# Table of mean nearest-neighbour distance, work function and density of states near the Fermi level for films with (001) faces

We calculated mean nearest-neighbour distance, work function and density of states near the Fermi level for 9 films with (001) faces. The method was PBEsol. The program was VASP. The results are listed below.

```
crystal         crystal structure    film  mean nearest-neighbour distance (Å)  work function (eV)  DOS within 0.2 eV of the Fermi level (states/eV per atom)
La(001)                       fcc  10.3 Å                               3.5299                2.81                                                       1.88
YbSi(001)                    Cmcm   9.6 Å                               2.7103                3.53                                                       0.29
HfC(001)                rock salt   6.9 Å                               2.2526                4.02                                                       0.17
LaC2(001)                  I4/mmm  16.3 Å                               1.7175                4.20                                                       0.37
Ni3Ag2Sn2(001)               C2/m   5.0 Å                               2.4951                4.48                                                       0.88
WMo2(001)                    Fmmm  13.4 Å                               2.6633                4.62                                                       0.76
InP(001)                rock salt  16.4 Å                               2.6968                4.67                                                       0.58
TaSb2(001)                   C2/m  21.4 Å                               2.8252                4.75                                                       0.31
W2Mo(001)                    Fmmm  13.4 Å                               2.6761                4.88                                                       0.63
```

No clear trend links density of states near the Fermi level and mean nearest-neighbour distance in these data. The mean nearest-neighbour distance ranges from 1.7175 Å for LaC2(001) to 3.5299 Å for La(001).